### Crystals that contain cobalt, maximum zone-centre phonon frequency without LO shift, density and mean nearest-neighbour distance

Here you find 12 crystals that contain cobalt, each with its maximum zone-centre phonon frequency without LO shift, density and mean nearest-neighbour distance. These numbers come from MEAM calculations run in LAMMPS.

| crystal | structure | max. phonon at Γ, no LO shift (cm⁻¹) | density (g/cm³) | mean nearest-neighbour distance (Å) |
|---|---|---|---|---|
| Fe2CoNi | I-4m2 | 288.8 | 8.29 | 2.52 |
| Co3Pd | Pmmm | 321.5 | 9.67 | 2.52 |
| CoPt | C2/m | 227.6 | 15.63 | 2.62 |
| MnCo3 | P2/m | 262.8 | 8.60 | 2.43 |
| Co5Pd3 | Pm | 313.9 | 10.11 | 2.53 |
| Co3Pd2 | C2/m | 308.6 | 10.25 | 2.58 |
| MnFe2Co | C2/m | 300.9 | 8.02 | 2.44 |
| CoCu | WC type | 230.0 | 8.76 | 2.51 |
| Fe3Co3Ni4 | P4mm | 286.3 | 8.50 | 2.48 |
| CoNi2 | C2/m | 305.0 | 8.88 | 2.49 |
| Fe2Co3Ni2 | I4mm | 291.8 | 8.55 | 2.49 |
| Fe3Co2Ni | P4/mmm | 282.5 | 8.20 | 2.47 |

The maximum zone-centre phonon frequency without LO shift does not follow the mean nearest-neighbour distance in any clear way in this set. The highest maximum zone-centre phonon frequency without LO shift in the table belongs to Co3Pd, with 321.5 cm⁻¹, and the lowest to CoPt, with 227.6 cm⁻¹. Averaged over the 3 crystals that contain palladium, the maximum zone-centre phonon frequency without LO shift is 314.7 cm⁻¹. For the remaining crystals the mean is 275.1 cm⁻¹.